The maximum shift of a host atom and maximum atomic spin moment given below for 6 point defects in crystals that contain silicon were obtained from LDA calculations performed with the unnamed code.

```json
[
  {"crystal": "CeIr2Si2", "crystal structure": "P4/nmm", "defect": "Si vacancy (5-fold site), cell of 29 atoms", "max. shift of a host atom (Å)": 0.098, "max. spin moment of an atom (μB)": 0.00},
  {"crystal": "Si5GeN8", "crystal structure": "I-4", "defect": "N vacancy (next to 1 Ge and 2 Si), cell of 27 atoms", "max. shift of a host atom (Å)": 0.345, "max. spin moment of an atom (μB)": 0.07},
  {"crystal": "Si3SnC4", "crystal structure": "P-43m", "defect": "Sn vacancy, cell of 63 atoms", "max. shift of a host atom (Å)": 0.052, "max. spin moment of an atom (μB)": 0.24},
  {"crystal": "SiO2", "crystal structure": "P3_221", "defect": "Si vacancy, cell of 26 atoms", "max. shift of a host atom (Å)": 0.587, "max. spin moment of an atom (μB)": 0.75},
  {"crystal": "Li2SiO3", "crystal structure": "Cmc2_1", "defect": "Li-on-Si antisite, cell of 48 atoms", "max. shift of a host atom (Å)": 0.539, "max. spin moment of an atom (μB)": 0.88},
  {"crystal": "Hf2SiSnO8", "crystal structure": "I-4m2", "defect": "Hf vacancy (4-fold site), cell of 23 atoms", "max. shift of a host atom (Å)": 0.263, "max. spin moment of an atom (μB)": 0.46}
]
```

Across the table, the maximum shift of a host atom is largest for the Si vacancy in SiO2 (0.587 Å) and smallest for the Sn vacancy in Si3SnC4 (0.052 Å). Crystals with a larger maximum atomic spin moment generally also have a larger maximum shift of a host atom, although the trend is not without exceptions. The trend does not hold for the Sn vacancy in Si3SnC4 and the Si vacancy in CeIr2Si2. The maximum atomic spin moment is larger for the Sn vacancy in Si3SnC4 (0.24 μB) than for the Si vacancy in CeIr2Si2 (0.00 μB), but the maximum shift of a host atom of the Sn vacancy in Si3SnC4, 0.052 Å, is smaller than the 0.098 Å of the Si vacancy in CeIr2Si2.